# Crystals of three elements: c-axis Drude plasma energy and bulk modulus

Set out below are the c-axis Drude plasma energy and bulk modulus of 8 crystals of three elements. Every value was calculated with the unnamed code, using PBEsol.

| crystal | c-axis Drude plasma energy (eV) | bulk modulus (GPa) |
|---|---|---|
| In2Ni2Au (P3m1) | 4.15 | 128.06 |
| MoSiC2 (P-4m2) | 4.91 | 217.43 |
| Pt2WMo (P4/mmm) | 5.49 | 311.86 |
| GaNiCu (P3m1) | 6.54 | 150.37 |
| RuMoGe (P-6m2) | 4.65 | 255.49 |
| ZrVC (R3m) | 4.36 | 166.89 |
| Sc3AlCu2 (P4/mmm) | 3.17 | 91.36 |
| TiAl2Cu (P3m1) | 3.10 | 106.12 |

A higher c-axis Drude plasma energy tends to accompany a higher bulk modulus in this table. The tendency does not hold for GaNiCu and RuMoGe. Although the c-axis Drude plasma energy of GaNiCu is higher (6.54 eV as against 4.65 eV), its bulk modulus of 150.37 GPa is lower than the 255.49 GPa of RuMoGe.